Crystals of space group R3m: mean nearest-neighbour distance and elastic constant C13

In this section we compare 7 crystals of space group R3m. With PBE in the unnamed code, we calculate their mean nearest-neighbour distance and elastic constant C13, which the table lists.

```
crystal        mean nearest-neighbour distance (Å)  C13 (GPa)
Al2Ga2AsN3                                    2.01         92
TiZnCS                                        2.04         31
GaBP2                                         2.08         44
Al4In4SbAs3P4                                 2.47         31
Al2Ga2SbAs3                                   2.50         28
BaCaNCl                                       2.69         26
CaZnPI                                        2.73          0
```

Of all the crystals here, Al2Ga2AsN3 shows the highest elastic constant C13, at 92 GPa, while CaZnPI shows the lowest elastic constant C13, at 0 GPa. Most crystals follow one pattern here: the higher the elastic constant C13, the smaller the mean nearest-neighbour distance. The trend breaks for GaBP2 and TiZnCS. Although the elastic constant C13 of GaBP2 is higher (44 GPa, compared with 31 GPa for TiZnCS), the mean nearest-neighbour distance of GaBP2 is larger (2.08 Å, compared with 2.04 Å). If we split the table, the 3 crystals that contain gallium reach a mean elastic constant C13 of 55 GPa, and the rest reach 22 GPa.